## Point defects in crystals that contain phosphorus: defect formation energy and maximum shift of a host atom

The table below gives the defect formation energy and maximum shift of a host atom of 10 point defects in crystals that contain phosphorus, calculated with r2SCAN in VASP 6.6.1.

```
crystal      crystal structure                                                      defect  defect formation energy (eV)  max. shift of a host atom (Å)
AlGaIn2AsP3               Amm2                          P-on-As antisite, cell of 32 atoms                          -0.1                           0.06
Al4As3P                   Pmm2                          As-on-P antisite, cell of 32 atoms                           0.2                           0.06
TaWMo2P4                  Amm2                  Mo vacancy (site 2 of 2), cell of 23 atoms                           2.3                           0.06
ZrCuSiP                 P4/nmm                                Zr vacancy, cell of 31 atoms                           5.0                           0.07
Y3InP4                   Pm-3m          P vacancy (next to 2 In and 4 Y), cell of 31 atoms                           2.0                           0.12
GaIn2P3                   Imm2  Ga-on-P antisite (next to 2 Ga and 2 In), cell of 30 atoms                           2.5                           0.12
GaAlP2                    P3m1         P vacancy (next to 3 Al and 1 Ga), cell of 35 atoms                           4.4                           0.17
BPO4                       I-4                                 B vacancy, cell of 29 atoms                          11.9                           0.19
Al6P5N                    P31m                  Al vacancy (site 1 of 3), cell of 35 atoms                           5.5                           0.37
Ga8Sb2As3P3                 Pm                   P vacancy (site 3 of 3), cell of 31 atoms                           3.3                           0.56
```

There is a general tendency for the maximum shift of a host atom to be larger where the defect formation energy is higher, although the pattern is not strict. One departure from the trend involves the Zr vacancy in ZrCuSiP and the P vacancy in Ga8Sb2As3P3. The defect formation energy is 5.0 eV for the Zr vacancy in ZrCuSiP and 3.3 eV for the P vacancy in Ga8Sb2As3P3, whereas the maximum shift of a host atom is 0.07 Å and 0.56 Å respectively, so the maximum shift of a host atom of the Zr vacancy in ZrCuSiP is smaller despite its higher defect formation energy. The defects are neutral, and their energies are for atoms exchanged with the pure elements.